# The calculated volume per atom, Poisson's ratio and Young's modulus of a set of crystals of space group Amm2 that contain oxygen

What follows is a set of 13 crystals of space group Amm2 that contain oxygen, with the volume per atom, Poisson's ratio and Young's modulus of each worked out by calculation with SevenNet-0 in SevenNet 0.13.0.

```
crystal,volume per atom (Å³),Poisson's ratio,Young's modulus (GPa)
BaSrO4,20.07,0.3983,30.05
Li2TaNbO6,14.67,0.3617,52.87
Y4ZrHfO10,15.96,0.3495,127.00
MgZr4ZnO10,14.00,0.3440,132.38
MgHfTiO5,12.62,0.3237,157.12
K2CuAuO4,19.36,0.3207,41.84
Mg3CdCu4O8,11.67,0.3178,100.35
Ti2Pb2SO5,15.88,0.2954,76.08
CaHf2PbO6,13.92,0.2832,161.72
SrCaHf2O6,13.24,0.2811,166.74
Li8GePbO8,10.72,0.2767,89.75
Sr2HfTiO6,13.45,0.2652,184.51
K2TiTeO6,12.92,0.2160,192.05
```

As a loose trend, the Poisson's ratio is lower in those crystals whose Young's modulus is higher. One pair that breaks the pattern is MgZr4ZnO10 and Ti2Pb2SO5. Although MgZr4ZnO10 has a higher Young's modulus (132.38 GPa, compared with 76.08 GPa for Ti2Pb2SO5), its Poisson's ratio is higher (0.3440, compared with 0.2954). Another pair that goes against the trend is MgHfTiO5 and Li8GePbO8. Although MgHfTiO5 has a higher Young's modulus (157.12 GPa, against 89.75 GPa for Li8GePbO8), its Poisson's ratio is higher: 0.3237 as opposed to 0.2767. Among the 4 crystals that contain titanium, the mean Poisson's ratio comes to 0.2751, whereas the other crystals average 0.3259.